## Results for crystals that contain tin: volume per atom, minimum direct gap and density

Here you will find 8 crystals that contain tin together with their volume per atom, minimum direct gap and density. Every value comes from a PBEsol+D3 calculation run in GPAW 26.7.0.

```json
[
  {"crystal": "SnSe2", "structure": "CdI2 type", "volume per atom (Å³)": 24.541, "minimum direct gap (eV)": 0.741, "density (g/cm³)": 6.24},
  {"crystal": "SnS2", "structure": "CdI2 type", "volume per atom (Å³)": 21.714, "minimum direct gap (eV)": 1.679, "density (g/cm³)": 4.66},
  {"crystal": "SnO2", "structure": "rutile", "volume per atom (Å³)": 12.010, "minimum direct gap (eV)": 1.096, "density (g/cm³)": 6.95},
  {"crystal": "CdSnO2", "structure": "P4mm", "volume per atom (Å³)": 16.141, "minimum direct gap (eV)": 0.946, "density (g/cm³)": 6.77},
  {"crystal": "BaSnO3", "structure": "cubic perovskite", "volume per atom (Å³)": 13.896, "minimum direct gap (eV)": 1.459, "density (g/cm³)": 7.27},
  {"crystal": "ZnBeSn2As4", "structure": "I-42m", "volume per atom (Å³)": 22.904, "minimum direct gap (eV)": 0.316, "density (g/cm³)": 5.54},
  {"crystal": "SnC", "structure": "zinc blende", "volume per atom (Å³)": 15.712, "minimum direct gap (eV)": 0.855, "density (g/cm³)": 6.91},
  {"crystal": "SnO2", "structure": "CdI2 type", "volume per atom (Å³)": 13.012, "minimum direct gap (eV)": 1.984, "density (g/cm³)": 6.41}
]
```

- On the whole, volume per atom and density move in opposite directions here: a larger volume per atom usually comes with a lower density.
- The trend does not hold for SnSe2 and SnS2. SnSe2 has a larger volume per atom than SnS2 (24.541 Å³ and 21.714 Å³). Its density of 6.24 g/cm³ is still higher than the 4.66 g/cm³ of SnS2.
- Although SnSe2 has the larger volume per atom, it is the denser of the two because its atoms are heavier on average, 92 u against 61 u for SnS2.
- Grouping the rows helps here: the crystals that contain oxygen, 4 in all, have a mean density of 6.85 g/cm³, and the others have a mean of 5.84 g/cm³.